Densities for a set of crystals of space group P-3m1

This file holds densities for 16 crystals of space group P-3m1. The values come from PBE calculations run in the unnamed code. Note on mean atomic mass: it is derived from the formula alone.

| crystal | mean atomic mass (u) | density (g/cm³) |
|---|---|---|
| Al3Pt2 | 94.22 | 9.6 |
| Ru2C3 | 47.63 | 8.1 |
| PdPtSe4 | 102.90 | 8.0 |
| SnSe2 | 92.22 | 5.0 |
| Sr2TlO2 | 82.32 | 5.0 |
| Ba3As2 | 112.37 | 4.8 |
| Na2Sb3 | 82.25 | 4.8 |
| K2PtO2 | 61.05 | 4.7 |
| Mg3Sn2N2 | 48.34 | 4.6 |
| As2F3 | 41.37 | 4.1 |
| Na2TeC2 | 39.52 | 3.6 |
| Mg5NiS6 | 31.05 | 3.0 |
| Mg3O2 | 20.98 | 2.9 |
| Si5N3 | 22.81 | 2.7 |
| B6I | 27.39 | 2.2 |
| NaB4 | 13.25 | 2.1 |

Among these crystals, the density of Al3Pt2 is highest, at 9.6 g/cm³. The density of NaB4 is lowest, at 2.1 g/cm³. As a rule of thumb, a higher density comes with a higher mean atomic mass in this table. Some crystals do not follow it.

Compare Ru2C3 and Ba3As2. Ru2C3 has the higher density, 8.1 g/cm³ against 4.8 g/cm³. But its mean atomic mass is lower, 47.63 u against 112.37 u. The atoms of Ba3As2 are heavier than those of Ru2C3. Yet Ba3As2 is the less dense one. The reason is volume. Each atom in Ba3As2 takes up 38.49 Å³, against 9.72 Å³ in Ru2C3.